We look at 10 films with (110) faces. Their surface energy and mean nearest-neighbour distance were calculated with PET-OMAD-S. The code was UPET.

| crystal | crystal structure | film | surface energy (J/m²) | mean nearest-neighbour distance (Å) |
|---|---|---|---|---|
| LiI(110) | rock salt | 10.6 Å | 0.23 | 2.8310 |
| NaLiAl2Se4(110) | C222_1 | 13.2 Å | 0.29 | 2.4186 |
| SnSeS(110) | Imma | 8.0 Å | 0.32 | 2.5583 |
| CdO(110) | zinc blende | 10.8 Å | 0.83 | 2.1429 |
| Sc2GaN3(110) | I4/mmm | 6.6 Å | 1.11 | 2.1196 |
| ScPdSb(110) | half-Heusler | 8.9 Å | 1.31 | 2.6437 |
| Al3PN2(110) | Cmc2_1 | 15.1 Å | 1.33 | 1.9594 |
| AlCuRu(110) | half-Heusler | 4.0 Å | 1.48 | 2.4229 |
| ZrPtSi(110) | half-Heusler | 6.4 Å | 2.06 | 2.5179 |
| TiAlRu2(110) | Heusler | 6.4 Å | 2.63 | 2.5534 |

The surface energy ranges from 0.23 J/m² for LiI(110) to 2.63 J/m² for TiAlRu2(110). Knowing the surface energy of a crystal here does not help to guess its mean nearest-neighbour distance. The surface energy of ScPdSb(110) is 1.31 J/m². For Al3PN2(110), it is 1.33 J/m², nearly the same. But the mean nearest-neighbour distance values are 2.6437 Å and 1.9594 Å.